## Refractive index, shear modulus, maximum zone-centre phonon frequency without LO shift and effective electron mass of crystals that contain oxygen

Below are 10 crystals that contain oxygen. For each one, the table shows the refractive index, shear modulus, maximum zone-centre phonon frequency without LO shift and effective electron mass that come out of our PBE calculations in VASP. Keep in mind that calculations like these cannot show whether every one of these crystals can be made. Some exist only on paper.

```
crystal	structure	long-wavelength refractive index	shear modulus (GPa)	max. phonon at Γ, no LO shift (cm⁻¹)	electron mass (mₑ)
SiGe3N4O2	P1	1.98	62	955.4	0.37
Sr2TiSnO6	P4/mmm	2.24	96	764.1	0.40
CaHfO3	cubic perovskite	2.10	94	611.7	0.51
BaCNClO	P2_1/m	1.72	15	2211.4	0.80
MgBe3O4	Cm	1.76	84	855.8	0.48
Hf2SiSnO8	Cmm2	2.12	111	790.1	0.44
MgTiO3	cubic perovskite	2.53	86	615.2	0.31
ScGaCu2O4	P-3m1	2.43	49	713.3	0.46
LiNbTeO6	R3	2.30	92	845.2	0.66
AlGaCu2O4	P-3m1	2.38	68	746.6	0.52
```

Refractive index and maximum zone-centre phonon frequency without LO shift tend to pull in opposite directions here: a higher refractive index usually comes with a lower maximum zone-centre phonon frequency without LO shift. One exception shows up with LiNbTeO6 and CaHfO3: LiNbTeO6 has the higher refractive index (2.30 against 2.10), and still its maximum zone-centre phonon frequency without LO shift is higher, 845.2 cm⁻¹ against 611.7 cm⁻¹. The maximum zone-centre phonon frequency without LO shift runs from 611.7 cm⁻¹ for CaHfO3 up to 2211.4 cm⁻¹ for BaCNClO.